**Distance to the site's neighbours, change in volume per atom and maximum gap near the Fermi level across point defects in crystals that contain antimony**

Using the unnamed code with r2SCAN, we computed the distance to the site's neighbours, change in volume per atom and maximum gap near the Fermi level of 17 point defects in crystals that contain antimony. The table summarizes the results.

```
crystal       crystal structure                                             defect  mean distance to neighbours (Å)  change in volume (%)  max. gap near the Fermi level (eV)
GeSb2Te4                    R3m                          P-doped, cell of 28 atoms                           2.6365                -3.355                                0.25
Al4SbAs3                  P-42m  12.5% Si, +1.5% biaxial strain in the (001) plane                           2.5190                -0.435                                0.28
Ga2SbAs                   P-4m2                         Al-doped, cell of 32 atoms                           2.5633                 0.059                                0.33
InCdSbTe                    R3m                         As-doped, cell of 28 atoms                           2.6623                -1.538                                0.42
AuSbTe                     C2/c                          P-doped, cell of 36 atoms                           3.0806                -1.581                                0.42
AlGa2InSb4                 Pmm2                                           6.25% Ge                           2.5557                -1.387                                0.46
AlGaSbAs                   Pmm2                         Ge-doped, cell of 32 atoms                           2.4679                 0.083                                0.48
InSb                zinc blende                         Se-doped, cell of 32 atoms                           2.8753                 1.041                                0.56
Mg3Sb2                    P-3m1                         Li-doped, cell of 45 atoms                           2.9978                -0.477                                0.60
Zr2InPd2Sb                I-42d                         Co-doped, cell of 24 atoms                           2.6585                -1.353                                0.61
GaAlSb2                     R3m                         Zn-doped, cell of 28 atoms                           2.6226                -0.474                                0.61
Al3In4Sb7                    Cm                         Bi-doped, cell of 42 atoms                           2.8678                 0.396                                0.67
Al3GaSb2AsP                  Pm                         Sn-doped, cell of 32 atoms                           2.6357                 0.030                                0.68
Al2GaInSbAs3                 P1                                             25% Ge                           2.4733                -1.403                                0.71
Al5SbAs3P                   R3m                         Ge-doped, cell of 40 atoms                           2.4447                 0.046                                0.90
Al8SbAs7                     C2                                           7.14% Sn                           2.6320                 1.797                                1.21
CdSbS2Br                   C2/m                                           16.7% Se                           2.6517                -0.025                                1.88
```

Here the change in volume per atom does not follow the distance to the site's neighbours in any obvious way. Mean distance to the site's neighbours: 2.5337 Å for the 7 crystals that contain arsenic, 2.7609 Å for the others.